# Volume per atom and elastic constant C33 for crystals of space group P3m1

The table lists the volume per atom and elastic constant C33 of 7 crystals of space group P3m1, calculated with r2SCAN in VASP 6.6.1.

<table>
<tr><th>crystal</th><th>volume per atom (Å³)</th><th>C33 (GPa)</th></tr>
<tr><td>Cd4TeS3</td><td>27.70</td><td>88.7</td></tr>
<tr><td>GaAlAs2</td><td>22.82</td><td>164.9</td></tr>
<tr><td>Si2Ge</td><td>20.92</td><td>195.1</td></tr>
<tr><td>Si5C</td><td>16.75</td><td>284.5</td></tr>
<tr><td>GaB2As3</td><td>16.56</td><td>271.6</td></tr>
<tr><td>InAlN2</td><td>12.94</td><td>351.3</td></tr>
<tr><td>MgTiN2</td><td>10.90</td><td>427.8</td></tr>
</table>

There is a general tendency for the volume per atom to be smaller in crystals where the elastic constant C33 is higher. Si5C and GaB2As3 break the pattern. Si5C has the higher elastic constant C33, 284.5 GPa to 271.6 GPa, but its volume per atom is larger, 16.75 Å³ to 16.56 Å³. The largest volume per atom in the table belongs to Cd4TeS3 (27.70 Å³), the smallest to MgTiN2 (10.90 Å³).